**Crystals of space group P-1: band gaps**

This table brings together 13 crystals of space group P-1 and their band gaps. The numbers come from r2SCAN calculations run in GPAW 26.7.0. Unlike the other columns, the mean atomic mass needs no calculation: it comes straight from the formula.

| crystal | band gap (eV) | mean atomic mass (u) |
|---|---|---|
| Cs3Mg3Br5Cl4 | 4.960 | 67.53 |
| Na5H7Se4O18 | 4.304 | 21.35 |
| Al2PO5 | 4.215 | 20.62 |
| Ba2Sr2Zr3HfO12 | 4.032 | 54.70 |
| Rb4GeO4 | 3.179 | 53.17 |
| In2PO5 | 2.742 | 42.58 |
| K4PbO4 | 2.245 | 47.51 |
| Mg4Zn2CoNiF16 | 2.038 | 27.07 |
| AlAgPt2F12 | 1.658 | 47.06 |
| Ba4Zr3HfS12 | 1.392 | 69.31 |
| AlAuPt2F12 | 1.161 | 52.63 |
| Zr7P4O8 | 0.844 | 46.87 |
| AlCuPt2F12 | 0.792 | 44.29 |

The band gap ranges from 0.792 eV for AlCuPt2F12 up to 4.960 eV for Cs3Mg3Br5Cl4. Knowing the mean atomic mass of a crystal here tells you little about its band gap.

With mean atomic mass values of 53.17 u and 52.63 u, Rb4GeO4 and AlAuPt2F12 are hard to tell apart, but their band gap of 3.179 eV and 1.161 eV sets them clearly apart. Swapping one element for the next heavier one in its group does not change the band gap consistently, as this series shows: AlCuPt2F12 0.792 eV, AlAgPt2F12 1.658 eV, AlAuPt2F12 1.161 eV.